**Calculated c-axis product of resistivity and mean free path, c-axis phonon-limited resistivity at 300 K and basal-plane Drude plasma energy of crystals of space group P4/mmm**

We report the c-axis product of resistivity and mean free path, c-axis phonon-limited resistivity at 300 K and basal-plane Drude plasma energy of 15 crystals of space group P4/mmm. Every value results from a calculation with PBEsol in the unnamed code.

```
crystal   c-axis product of resistivity and mean free path (×10⁻¹⁶ Ω m²)  c-axis phonon-limited resistivity at 300 K (μΩ cm)  basal-plane Drude plasma energy (eV)
TiTa2Mo3                                                            6.07                                                  13                                  7.69
TaMo2                                                               7.96                                                   5                                  7.50
ZrHfCO                                                              7.82                                                  19                                  6.83
Al3Ni2Pt                                                            9.83                                                  13                                  6.74
AgPt5                                                              11.24                                                  22                                  6.69
Hf2CN                                                              10.45                                                  10                                  6.34
Nb3AlCu2                                                           38.22                                                  73                                  6.23
ZrNbC2                                                              9.28                                                  16                                  5.75
Al3CuRu2                                                           22.78                                                  13                                  5.68
Al3Rh2Ru                                                           19.12                                                   5                                  5.02
Nb3AlRu2                                                           25.42                                                 102                                  5.01
NbAl2Ru3                                                           12.09                                                  10                                  4.98
TiAl2Ni                                                            13.75                                                  15                                  4.25
NbMoGe4                                                            54.71                                                  53                                  4.11
MgZr2Ti                                                            14.39                                                  55                                  3.83
```

The basal-plane Drude plasma energy and the c-axis product of resistivity and mean free path run in opposite directions: where the basal-plane Drude plasma energy is higher, the c-axis product of resistivity and mean free path is usually smaller. Compared with NbAl2Ru3, Nb3AlCu2 has a higher basal-plane Drude plasma energy (6.23 eV against 4.98 eV), yet a larger c-axis product of resistivity and mean free path (38.22 ×10⁻¹⁶ Ω m² against 12.09 ×10⁻¹⁶ Ω m²), contrary to the trend. Of all entries, TiTa2Mo3 shows the highest basal-plane Drude plasma energy, at 7.69 eV, while MgZr2Ti shows the lowest basal-plane Drude plasma energy, at 3.83 eV.